Calculations with PBEsol in VASP give the product of resistivity and mean free path, Drude plasma energy and volume per atom for the 7 crystals of space group P4/mmm in the table below.

\begin{tabular}{lrrr}
\hline
crystal & resistivity × mean free path (×10⁻¹⁶ Ω m²) & Drude plasma energy (eV) & volume per atom (Å³) \\
\hline
FeAg & 7.3 & 6.7 & 14.20 \\
CrFe & 9.7 & 4.2 & 10.95 \\
TaNb2Mo3 & 6.6 & 8.1 & 16.30 \\
AuPd & 9.1 & 6.6 & 15.71 \\
TiNbRu2 & 9.9 & 4.8 & 14.73 \\
TaNbAg2 & 6.7 & 7.0 & 16.83 \\
In2Ag & 11.4 & 7.4 & 22.32 \\
\hline
\end{tabular}

Crystals with a larger volume per atom mostly have a higher Drude plasma energy as well. One exception: AuPd has a larger volume per atom than FeAg (15.71 Å³ against 14.20 Å³), while its Drude plasma energy is lower (6.6 eV against 6.7 eV).

Of all the crystals in the table, In2Ag has the largest volume per atom, 22.32 Å³, and CrFe the smallest, 10.95 Å³. Averaged over the 3 crystals that contain silver, the volume per atom is 17.78 Å³, compared with 14.42 Å³ for the remaining crystals.